# Computed values of effective hole mass, volume per atom and effective electron mass for crystals that contain caesium

The following table gives calculated values for the effective hole mass, volume per atom and effective electron mass of 6 crystals that contain caesium. All values come from r2SCAN calculations performed in GPAW.

| crystal | hole mass (mₑ) | volume per atom (Å³) | electron mass (mₑ) |
|---|---|---|---|
| CsGeI2Br (P4/mmm) | 0.1 | 39.5 | 0.097 |
| CsGeBr3 (cubic perovskite) | 0.1 | 34.2 | 0.127 |
| CsCu2Br3 (Cmcm) | 2.1 | 29.5 | 0.355 |
| CsRb3Na2O6 (Pmm2) | 5.2 | 20.6 | 1.635 |
| CsRbBr2O6 (R3m) | 2.1 | 19.2 | 0.827 |
| Cs2SrV4O12 (P4/mmm) | 2.9 | 18.6 | 2.351 |

A larger volume per atom is usually accompanied by a smaller effective electron mass in this table. Not every crystal fits. CsRb3Na2O6 has a larger volume per atom than CsRbBr2O6 (20.6 Å³ against 19.2 Å³), but a larger effective electron mass (1.635 mₑ against 0.827 mₑ). For the 3 crystals that contain oxygen, the volume per atom averages 19.5 Å³. The other crystals have a mean value of 34.4 Å³.

Calculations of this kind do not show whether all of these crystals can be made, and some of them exist only on paper.